We calculated formation energy, density and Young's modulus for 12 crystals that contain iodine. All values come from PET-OMat-S calculations carried out in UPET.

```
crystal	structure	formation energy (eV/atom)	density (g/cm³)	Young's modulus (GPa)
CrCuAsI	R3m	0.0913	5.803	47
Cd2Cu3AgI8	C2	-0.4751	5.123	19
MgCuPI	P4/mmm	-0.0565	4.894	40
V2Se8I	I422	-0.4361	4.749	15
Rb2WI6	Fm-3m	-0.8281	4.708	12
CsTlICl	P4mm	-1.4395	4.283	10
CsRbSnI6	F-43m	-1.0298	4.247	10
CsSnI2Cl	P4/mmm	-1.2500	3.997	21
Ca2MgCdI2N2	Cmm2	-0.7162	3.876	30
Mg4Cd2P2ICl5	I4/mmm	-1.1241	3.551	69
KScI2N2	P4/mbm	-0.9707	3.218	27
Na5I2Cl3	C2/m	-1.6924	2.827	26
```

On the whole, formation energy and density rise together in this table: where the formation energy is higher, the density is mostly higher too. A departure from this pattern is seen for KScI2N2 and CsTlICl. Their formation energies are -0.9707 eV/atom and -1.4395 eV/atom, so KScI2N2 has the higher formation energy, but the densities are 3.218 g/cm³ and 4.283 g/cm³, so the density of KScI2N2 is lower. The 3 crystals that contain copper have a mean density of 5.273 g/cm³, compared with 3.940 g/cm³ for the others. The highest density in the table belongs to CrCuAsI (5.803 g/cm³), the lowest to Na5I2Cl3 (2.827 g/cm³).